**Formation energy, Grüneisen parameter and entropy at 298 K of crystals that contain boron**

The table below lists the formation energy, Grüneisen parameter and entropy at 298 K of 9 crystals that contain boron, which we calculate with PBEsol in VASP.

| crystal | structure | formation energy (eV/atom) | Grüneisen parameter at 300 K | entropy at 298 K (J/(K·mol of atoms)) |
|---|---|---|---|---|
| Hf2TiB6 | R-3m | −1.081 | 1.338 | 12.3 |
| ZrB2 | P6/mmm | −1.082 | 1.333 | 11.8 |
| ScZr2B6 | R-3m | −1.027 | 1.287 | 11.4 |
| Sc3HfB8 | P6/mmm | −0.946 | 1.268 | 11.7 |
| ScB2C2 | P4/mbm | −0.424 | 1.210 | 11.5 |
| CaGeBH | P3m1 | −0.360 | 1.130 | 17.8 |
| LaB2C2 | P4/mbm | −0.478 | 1.075 | 13.3 |
| InBAs2 | R3m | 0.267 | 0.608 | 30.0 |
| BPS4 | I-4 | −0.326 | 0.570 | 20.7 |

The formation energy ranges from −1.082 eV/atom for ZrB2 to 0.267 eV/atom for InBAs2. As a rule, where the Grüneisen parameter is larger, the formation energy is lower. The tendency does not hold for Hf2TiB6 and ZrB2. With 1.338 against 1.333, Hf2TiB6 has the larger Grüneisen parameter, yet its formation energy (−1.081 eV/atom) is higher than that of ZrB2 (−1.082 eV/atom).